Below are the net spin moment per atom, volume per atom and band gap of 7 crystals that contain sulfur. Every value was computed with PBEsol using VASP.

| crystal | structure | net moment per atom (μB) | volume per atom (Å³) | band gap (eV) |
|---|---|---|---|---|
| Mn2SO3 | Pmc2_1 | 1.0 | 12.079 | 0.24 |
| Fe2S3O12 | R-3 | 0.6 | 13.035 | 0.91 |
| Li2VFeS4 | C2/m | 0.2 | 14.245 | 0.00 |
| TiNbV2S8 | Pm | 0.1 | 18.051 | 0.00 |
| Na5NiSN2 | P4/mmm | 0.1 | 19.498 | 0.00 |
| MoPbS4 | Cmmm | 0.1 | 23.253 | 0.00 |
| Mn3HgTe2S2 | P3m1 | 1.8 | 26.090 | 0.00 |

- Mn3HgTe2S2 has the largest volume per atom in the table, at 26.090 Å³, while Mn2SO3 has the smallest volume per atom, at 12.079 Å³.
- Broadly speaking, crystals whose volume per atom is larger mostly have a smaller band gap.
- Comparing Fe2S3O12 and Mn2SO3 shows an exception. The volume per atom is larger for Fe2S3O12 (13.035 Å³) than for Mn2SO3 (12.079 Å³). The band gap, however, is larger for Fe2S3O12 (0.91 eV) than for Mn2SO3 (0.24 eV).